For 7 crystals that contain selenium, we calculated the net spin moments per atom with optB86b-vdW in VASP 6.6.1, and the results are gathered in the table below. We take the crystal structures as relaxed earlier with PBEsol. The mean atomic mass is not a calculated result. It follows directly from the chemical formula.

```
crystal	structure	mean atomic mass (u)	net moment per atom (μB)
Cr2Se3	R-3	68.2	1.2
Cr4AlCuSe8	F-43m	66.4	0.9
MnCu2SnSe4	I-42m	77.1	0.6
NaVSe2	R-3m	58.0	0.5
LiVSe2	R-3m	54.0	0.5
MnCoSeC	Pmn2_1	51.2	0.5
TaVSe5	I4mm	89.5	0.0
```

The net spin moment per atom does not follow the mean atomic mass in any clear way across this table. The 3 crystals that contain vanadium have a mean net spin moment per atom of 0.3 μB, while the others have a mean of 0.8 μB.